The volume per atom, density and band gap given below for 14 crystals that contain phosphorus come from calculations with PBE+D3(BJ) in GPAW 26.7.0. The mean atomic mass needs no calculation, as it follows from the formula alone.

```
crystal    structure  volume per atom (Å³)  density (g/cm³)  band gap (eV)  mean atomic mass (u)
GaB3P4         P-43m                  13.6            3.451           0.27                    28
Al2BAs2P        Imm2                  18.6            3.660           0.51                    41
P4Se3S3           Cm                  19.9            3.822           0.00                    46
Nb2AsPS6          Cm                  19.6            4.104           0.00                    48
B4SbP3         P-43m                  12.8            4.166           0.91                    32
GaInP2          P3m1                  23.0            4.452           0.65                    62
Ga2AsP          P3m1                  21.9            4.658           0.85                    61
Ga3As2P        I-4m2                  22.3            4.841           0.80                    65
ZrHfP2Cl2         Pm                  22.7            4.898           1.73                    67
GaInSbP         Pmm2                  27.0            5.178           0.00                    84
Bi2PICl2      Pmn2_1                  30.7            5.822           0.96                   108
LuNbP2I2          Pm                  26.4            6.115           1.03                    97
VWP2Cl2        P-6m2                  16.1            6.318           0.00                    61
WMoP2I2        P-6m2                  19.9            8.272           0.00                    99
```

The largest volume per atom in the table belongs to Bi2PICl2, at 30.7 Å³, while B4SbP3 has the smallest, at 12.8 Å³. The mean atomic mass and the volume per atom broadly rise together: a higher mean atomic mass usually comes with a larger volume per atom. WMoP2I2 and GaInP2 run against this tendency. Although the mean atomic mass of WMoP2I2 is higher, 99 u as against 62 u, its volume per atom (19.9 Å³) is smaller than that of GaInP2 (23.0 Å³). A further case is VWP2Cl2 compared with P4Se3S3: the mean atomic mass of VWP2Cl2 is higher (61 u against 46 u), and still its volume per atom of 16.1 Å³ is smaller than the 19.9 Å³ found for P4Se3S3. The mean volume per atom is 15.0 Å³ among the 3 crystals that contain boron and 22.7 Å³ among those that do not.